The table lists ionisation energy, minimum direct gap and electron affinity for 14 films with (11-20) faces, all calculated with PBEsol in VASP 6.6.1. Structures were relaxed beforehand with PBE.

| crystal | crystal structure | film | ionisation energy (eV) | minimum direct gap (eV) | electron affinity (eV) |
|---|---|---|---|---|---|
| ZnCdSeS(11-20) | P3m1 | 4.1 Å | 6.1 | 2.498 | 3.65 |
| ZnSiAsP(11-20) | R3m | 3.9 Å | 4.9 | 0.612 | 4.42 |
| LuF3(11-20) | P-3m1 | 7.7 Å | 8.8 | 6.770 | 2.11 |
| CuAgCl2(11-20) | P3m1 | 5.9 Å | 5.6 | 1.520 | 4.12 |
| CdS(11-20) | wurtzite | 8.4 Å | 6.1 | 1.781 | 4.37 |
| LiGaSe2(11-20) | R3m | 8.1 Å | 5.8 | 1.294 | 4.48 |
| Si2GeSn(11-20) | R3m | 4.1 Å, H-capped | 5.0 | 1.906 | 3.15 |
| Ga2BiSb(11-20) | R3m | 8.9 Å | 4.3 | 0.427 | 4.06 |
| ZnBe3Te2S2(11-20) | R3m | 9.6 Å | 5.4 | 2.193 | 3.70 |
| BN(11-20) | wurtzite | 6.4 Å | 6.5 | 3.938 | 2.99 |
| Sc2SeC(11-20) | R-3m | 3.5 Å | 4.3 | 1.623 | 2.78 |
| ZnTe(11-20) | wurtzite | 4.4 Å | 5.7 | 2.688 | 2.98 |
| CdZnS2(11-20) | R3m | 4.0 Å | 6.1 | 2.372 | 3.75 |
| Li2NbBiO6(11-20) | R-3 | 10.5 Å | 7.1 | 0.875 | 6.37 |

Range of electron affinity: from 2.11 eV for LuF3(11-20) up to 6.37 eV for Li2NbBiO6(11-20). Most crystals with a larger electron affinity have a smaller minimum direct gap, but the trend is not strict. ZnCdSeS(11-20) goes against this: its electron affinity is larger than that of Sc2SeC(11-20) (3.65 eV against 2.78 eV), yet its minimum direct gap of 2.498 eV is larger than the 1.623 eV of Sc2SeC(11-20).